Computed values of the band gaps are given for 7 crystals of space group R3m that contain sulfur. We used LDA within ABINIT 10.8.3. We used structures relaxed previously with PBE+D3(BJ). We list the mean atomic mass for reference. It derives from the formula, not from the calculations.

| crystal | band gap (eV) | mean atomic mass (u) |
|---|---|---|
| NiSO | 0.00 | 35.58 |
| PdSO | 0.54 | 51.49 |
| NbS2 | 0.00 | 52.34 |
| PtSO | 1.05 | 81.05 |
| WS2 | 0.83 | 82.65 |
| NbReSe2S2 | 0.00 | 83.53 |
| BiSbS3 | 0.29 | 85.38 |

Moving one element down its group gives NiSO 0.00 eV, PdSO 0.54 eV, PtSO 1.05 eV. The band gap increases steadily. We find no clear trend between the mean atomic mass and the band gap. PdSO and NbS2 have nearly the same mean atomic mass, at 51.49 u and 52.34 u. Their band gaps differ clearly, at 0.54 eV and 0.00 eV.

Measured band gaps are usually larger than those from LDA.